A comparison of shear modulus, Debye temperature and density among crystals that contain germanium

For each of 10 crystals that contain germanium, we calculated the shear modulus, Debye temperature and density with MACE-MPA-0+D3(BJ), using MACE 0.3.16.

| crystal | shear modulus (GPa) | elastic Debye temperature (K) | density (g/cm³) |
|---|---|---|---|
| HfGe2SnO8 (Cmm2) | 102.7 | 564 | 7.216 |
| ZrHfGe2O8 (I-4) | 94.5 | 553 | 7.124 |
| SiGeSnN4 (P2_1/m) | 54.9 | 471 | 4.988 |
| Mg3ZnGe2O8 (P-3m1) | 46.7 | 488 | 4.383 |
| HfSiGe2N4O2 (P1) | 41.7 | 389 | 5.084 |
| Ge2CO6 (C2) | 40.6 | 465 | 4.087 |
| SiGe2PbN4O2 (P1) | 35.7 | 350 | 5.369 |
| MgCdGe2P4 (I-4) | 23.1 | 294 | 3.839 |
| Li2GeS3 (Cmc2_1) | 15.7 | 305 | 2.564 |
| Hg2GeSnAs3P (P1) | 13.6 | 160 | 6.851 |

Hg2GeSnAs3P and HfGe2SnO8 mark the lower and upper limits of the shear modulus, with 13.6 GPa and 102.7 GPa respectively. Where the Debye temperature is higher, the shear modulus is usually higher too. The trend has exceptions. Mg3ZnGe2O8 has a higher Debye temperature than SiGeSnN4 (488 K against 471 K), yet its shear modulus, 46.7 GPa, is lower than that of SiGeSnN4, 54.9 GPa. The 3 crystals that contain hafnium have a mean shear modulus of 79.6 GPa, compared with 32.9 GPa for the rest.